## Density and lattice parameter c across crystals of the CdI2 type

This page lists the density and lattice parameter c of 17 crystals of the CdI2 type. I calculated all values with r2SCAN+D3(BJ) in VASP 6.6.1.

| crystal | density (g/cm³) | c (Å) |
|---|---|---|
| PbI2 | 5.9 | 7.085 |
| BaI2 | 4.2 | 6.840 |
| NbTe2 | 7.2 | 6.836 |
| SiTe2 | 5.6 | 6.733 |
| ZrTe2 | 6.2 | 6.706 |
| VTe2 | 6.6 | 6.492 |
| GeSe2 | 5.6 | 6.131 |
| IrTe2 | 10.2 | 5.409 |
| BaGe2 | 5.7 | 5.338 |
| RuSe2 | 7.4 | 5.291 |
| PdTe2 | 8.2 | 5.148 |
| SrGe2 | 5.2 | 5.131 |
| CaGe2 | 4.5 | 4.915 |
| PdSe2 | 7.4 | 4.880 |
| MgSe2 | 4.6 | 4.647 |
| GeO2 | 5.3 | 4.567 |
| CoO2 | 5.3 | 4.278 |

Between lattice parameter c and density there is no clear pattern in this table. In the series CaGe2 4.5 g/cm³, SrGe2 5.2 g/cm³, BaGe2 5.7 g/cm³, only one element changes, moving down its group, and the density goes up every time. For the crystals that contain tellurium, 6 in all, the density averages 7.3 g/cm³. For the remaining ones it averages 5.6 g/cm³. The lattice parameter c hardly separates IrTe2 (5.409 Å) from BaGe2 (5.338 Å). The density does: 10.2 g/cm³ against 5.7 g/cm³.